Computed lattice parameter a and density of crystals of the CsCl type

For 9 crystals of the CsCl type, lattice parameter a and density were calculated with PBEsol+D3(BJ)+ATM in GPAW. The table sums up what came out. Unlike the other columns, mean atomic mass follows from the chemical formula alone.

\begin{tabular}{lrrr}
\hline
crystal & mean atomic mass (u) & a (Å) & density (g/cm³) \\
\hline
AlIr & 109.60 & 2.97 & 13.89 \\
AlAu & 111.98 & 3.15 & 11.88 \\
InRh & 108.86 & 3.17 & 11.39 \\
InPd & 110.62 & 3.21 & 11.06 \\
NbRu & 96.99 & 3.11 & 10.67 \\
MnRh & 78.92 & 2.98 & 9.92 \\
RuSi & 64.58 & 2.90 & 8.83 \\
RbAu & 141.22 & 3.91 & 7.85 \\
AlCu & 45.26 & 2.93 & 5.96 \\
\hline
\end{tabular}

Of all the crystals listed, RbAu has the largest lattice parameter a (3.91 Å) and RuSi the smallest (2.90 Å). Sorting by lattice parameter a mostly sorts by mean atomic mass as well: crystals with a larger lattice parameter a generally show a higher mean atomic mass. The trend breaks for NbRu and AlIr. With 3.11 Å against 2.97 Å, the lattice parameter a of NbRu is larger, while its mean atomic mass of 96.99 u is lower than the 109.60 u of AlIr. The lattice parameter a hardly differs between AlIr (2.97 Å) and AlCu (2.93 Å), while the mean atomic mass clearly does (109.60 u and 45.26 u).